What you see in the table are the mean nearest-neighbour distance and band gap of 9 crystals of space group Pm, calculated with PBE+D3(BJ) using CP2K. The mean atomic mass is just the formula's atomic masses averaged, so it is not an output of the calculations.

| crystal | mean nearest-neighbour distance (Å) | mean atomic mass (u) | band gap (eV) |
|---|---|---|---|
| Mg2GeSnO4 | 2.021 | 38 | 1.4 |
| Sb4Te4SeS | 2.923 | 111 | 0.3 |
| Bi4S4ICl3 | 2.767 | 100 | 1.5 |
| Ba4Cl5F3 | 2.850 | 65 | 5.5 |
| Bi3SbTe6 | 3.077 | 151 | 0.2 |
| SiGe5Sn2 | 2.504 | 79 | 0.0 |
| SiGe5SnC5 | 1.939 | 48 | 0.0 |
| Al3GaC2O2 | 1.919 | 26 | 0.0 |
| Si2Ge5C5 | 1.889 | 40 | 0.0 |

If you scan the mean nearest-neighbour distance column, the top value belongs to Bi3SbTe6 with 3.077 Å and the bottom value to Si2Ge5C5 with 1.889 Å. The mean atomic mass and the mean nearest-neighbour distance mostly go up together here. Where the mean atomic mass is higher, the mean nearest-neighbour distance is usually larger too. One pair that breaks the pattern is Bi4S4ICl3 and Ba4Cl5F3. The mean atomic mass of Bi4S4ICl3 is 100 u and that of Ba4Cl5F3 is 65 u, yet the mean nearest-neighbour distance of Bi4S4ICl3, 2.767 Å, is smaller than the 2.850 Å of Ba4Cl5F3.

As a rule, band gaps from PBE+D3(BJ) are smaller than measured ones.